## Crystals that contain oxygen: mean nearest-neighbour distance and band gap

We calculated the mean nearest-neighbour distance and band gap of 16 crystals that contain oxygen with LDA, using SIESTA 5.4.2. The results are shown in the table below.

| crystal | structure | mean nearest-neighbour distance (Å) | band gap (eV) |
|---|---|---|---|
| SnPbCO | P3m1 | 2.2062 | 0.000 |
| ZrHfTiMoO8 | P2 | 1.9701 | 0.000 |
| Ti3VO8 | C222 | 1.8976 | 0.000 |
| SrNbSeO2 | P4/mmm | 2.2975 | 0.000 |
| KInSeO | Pmm2 | 2.3328 | 0.000 |
| TiWO4 | Cmmm | 1.9552 | 0.000 |
| ZnSn7O8 | I4mm | 2.1779 | 0.000 |
| SrIrPb2O6 | Fm-3m | 2.1353 | 0.000 |
| SiN2O7 | P6_3/m | 1.4063 | 0.000 |
| HfWO5 | Pm | 1.8885 | 0.000 |
| Mg2GeSe2O2 | Cm | 2.0097 | 0.262 |
| SnO | Pbcm | 2.1607 | 1.365 |
| SrCaTi2O6 | Fm-3m | 2.0776 | 1.821 |
| LiTaNbAgO6 | R3 | 1.9721 | 1.926 |
| HfTi2Pb3O9 | Cmmm | 2.0871 | 2.016 |
| GeO2 | I4_1/amd | 1.8748 | 2.205 |

Sorting the crystals by mean nearest-neighbour distance does not bring any order into the band gap. In this table, the two properties are not clearly related. The mean nearest-neighbour distance spans a range from 1.4063 Å for SiN2O7 up to 2.3328 Å for KInSeO. These are the smallest and largest values in the table.